All values of elastic constant C12, Young's modulus and elastic constant C33 in the table refer to 13 crystals of three elements and were computed with LAMMPS 22 Jul 2025 at the Stillinger-Weber level.

| crystal | C12 (GPa) | Young's modulus (GPa) | C33 (GPa) |
|---|---|---|---|
| Hg5Te3Se2 (R3m) | 35.5 | 42.4 | 71.15 |
| Zn6HgTe7 (R3m) | 37.7 | 50.5 | 77.62 |
| ZnHgSe2 (P6_3mc) | 47.2 | 59.9 | 84.48 |
| Hg5SeS4 (I-4m2) | 42.6 | 61.5 | 87.39 |
| Zn4Te3Se (I-42m) | 51.2 | 68.4 | 91.95 |
| Zn7Se5S2 (R3m) | 54.0 | 78.9 | 121.90 |
| Cd5Se4S (R3m) | 33.4 | 82.5 | 105.26 |
| Cd4TeS3 (P3m1) | 35.2 | 82.7 | 107.55 |
| Zn3Se2S (I-4m2) | 49.5 | 84.9 | 113.61 |
| ZnCd2S3 (I-4m2) | 34.4 | 90.4 | 106.13 |
| Cd6TeS5 (P31m) | 34.6 | 90.4 | 112.18 |
| Cd3SeS2 (I-4m2) | 26.5 | 93.1 | 100.43 |
| Zn3TeS2 (R3) | 80.8 | 94.2 | 131.07 |

The Young's modulus is highest for Zn3TeS2 (94.2 GPa) and lowest for Hg5Te3Se2 (42.4 GPa). A higher elastic constant C33 is mostly found in crystals whose Young's modulus is also higher. Not all pairs follow the trend. For Cd3SeS2, the Young's modulus is higher than for Zn7Se5S2 (93.1 GPa against 78.9 GPa), while the elastic constant C33 of Cd3SeS2 (100.43 GPa) is lower than that of Zn7Se5S2 (121.90 GPa). Averaged over the 4 crystals that contain mercury, the Young's modulus is 53.6 GPa, compared with 85.1 GPa for the others. While the Young's modulus hardly differs between Cd3SeS2 (93.1 GPa) and Zn3TeS2 (94.2 GPa), the elastic constant C33 does, being 100.43 GPa for the former and 131.07 GPa for the latter.